**Computed values of minimum direct gap and ionisation energy for films that contain arsenic**

The table lists the minimum direct gap and ionisation energy of 11 films that contain arsenic, calculated with HSE06@PBE in GPAW. These calculations used structures relaxed in advance with PBE.

\begin{tabular}{lrrrr}
\hline
crystal & crystal structure & film & minimum direct gap (eV) & ionisation energy (eV) \\
\hline
CaLiAs(10-10) & P-62m & 6.2 Å & 1.1 & 3.4 \\
CdAs(001) & Pbca & 8.2 Å & 1.2 & 4.9 \\
AlGa2Sb2As(100) & Imm2 & 6.4 Å & 0.9 & 5.0 \\
CaZn2As2(10-11) & P-3m1 & 6.4 Å & 1.6 & 5.2 \\
B2SbAs(11-20) & R3m & 7.2 Å & 1.6 & 5.3 \\
AlInAs2(11-20) & R3m & 8.4 Å & 1.8 & 5.5 \\
Al2Ga2InAs5(010) & Cm & 8.2 Å & 1.9 & 5.5 \\
Al6SbAs4P(010) & Cm & 18.4 Å & 1.9 & 5.6 \\
Al2GaAs3(100) & Imm2 & 6.1 Å & 1.4 & 5.7 \\
AlGaInAs3(11-20) & P3m1 & 4.2 Å & 2.4 & 5.7 \\
Al2GaAsN2(100) & P2\_1 & 5.2 Å & 2.6 & 6.1 \\
\hline
\end{tabular}

- Where the minimum direct gap is larger, the ionisation energy is mostly higher too.
- Contrary to this tendency, the ionisation energy of AlInAs2(11-20) (5.5 eV) is lower than that of Al2GaAs3(100) (5.7 eV), even though the minimum direct gap of AlInAs2(11-20) (1.8 eV) is larger than that of Al2GaAs3(100) (1.4 eV).
- Al2GaAsN2(100) has the highest ionisation energy in the table, 6.1 eV. The lowest value, 3.4 eV, belongs to CaLiAs(10-10).